Crystals that contain cadmium: volume per atom and density

Using the unnamed code and PBE, I worked out the volume per atom and density of 13 crystals that contain cadmium. The results are gathered in the table. The mean atomic mass in the table follows from the formula alone, not from any calculation.

| crystal | structure | volume per atom (Å³) | density (g/cm³) | mean atomic mass (u) |
|---|---|---|---|---|
| Cd2HgO3 | R-3m | 15.77 | 8.307 | 78.90 |
| NaInCd | P-6m2 | 25.96 | 5.336 | 83.41 |
| CdSe4 | Pm-3m | 28.31 | 5.024 | 85.66 |
| Mg3CdTe4 | P-43m | 34.90 | 4.138 | 86.97 |
| KCd2 | rutile | 54.03 | 2.704 | 87.97 |
| GaCd | CsCl type | 21.75 | 6.953 | 91.07 |
| Cd2BiO2 | P4mm | 21.76 | 7.109 | 93.16 |
| BaCd3Se4 | P4/mmm | 52.20 | 3.143 | 98.81 |
| Cd3Br2 | R-3m | 31.26 | 5.281 | 99.41 |
| CdHg2S3 | I-4m2 | 26.59 | 6.346 | 101.63 |
| NbCd3Rh | Pm-3m | 24.58 | 7.202 | 106.61 |
| ZnCd3Te4 | P4/mmm | 27.67 | 6.850 | 114.13 |
| Cd3Te5 | Pm-3m | 29.82 | 6.788 | 121.90 |

If I sort the table by volume per atom, KCd2 comes out on top at 54.03 Å³ and Cd2HgO3 at the bottom at 15.77 Å³. The volume per atom and the density largely move against each other: the larger the one, the lower the other, as a rule. NbCd3Rh and GaCd break the pattern. With 24.58 Å³, NbCd3Rh has the larger volume per atom (against 21.75 Å³ for GaCd), while its density of 7.202 g/cm³ is higher than the 6.953 g/cm³ of GaCd. Although NbCd3Rh has more volume per atom than GaCd, it ends up denser. Its atoms average 106.61 u, while those of GaCd average 91.07 u, and with density defined as mean atomic mass over volume per atom, this mass difference is what decides the matter. A further case is ZnCd3Te4 compared with NaInCd. Here ZnCd3Te4 has the larger volume per atom (27.67 Å³, against 25.96 Å³ for NaInCd), and still its density of 6.850 g/cm³ is higher than the 5.336 g/cm³ I obtained for NaInCd. I find the comparison between ZnCd3Te4 and NaInCd instructive. ZnCd3Te4 packs its atoms less tightly, but each weighs 114.13 u on average, against 83.41 u for NaInCd. Since density is the mean atomic mass divided by the volume per atom, that heavier mass is what makes ZnCd3Te4 the denser crystal.